The table below lists the mean nearest-neighbour distance, minimum direct gap, electron affinity and surface energy of 7 films with (10-10) faces, calculated with PBEsol in Quantum ESPRESSO 7.5.

```
crystal        crystal structure    film  mean nearest-neighbour distance (Å)  minimum direct gap (eV)  electron affinity (eV)  surface energy (J/m²)
SiO2(10-10)               P3_121   5.7 Å                                1.589                     3.46                     5.2                   1.99
InN(10-10)              wurtzite   9.2 Å                                2.089                     0.33                     4.9                   1.34
HgTe(10-10)             wurtzite  16.0 Å                                2.791                     0.16                     4.7                   0.15
ScAlN2(10-10)               R-3m   5.3 Å                                1.901                     0.52                     4.1                   2.75
GaSb(10-10)             wurtzite  11.2 Å                                2.616                     0.62                     4.1                   0.47
ZnS(10-10)              wurtzite  13.1 Å                                2.277                     2.23                     3.7                   0.48
BN(10-10)               wurtzite  13.2 Å                                1.518                     4.60                     2.7                   2.29
```

There is a broad tendency for a larger mean nearest-neighbour distance to go with a lower surface energy. For ScAlN2(10-10) and SiO2(10-10) the pattern is reversed: ScAlN2(10-10) has the larger mean nearest-neighbour distance (1.901 Å vs 1.589 Å) but the higher surface energy (2.75 J/m² vs 1.99 J/m²). Of the crystals listed, ScAlN2(10-10) has the highest surface energy (2.75 J/m²) and HgTe(10-10) the lowest (0.15 J/m²).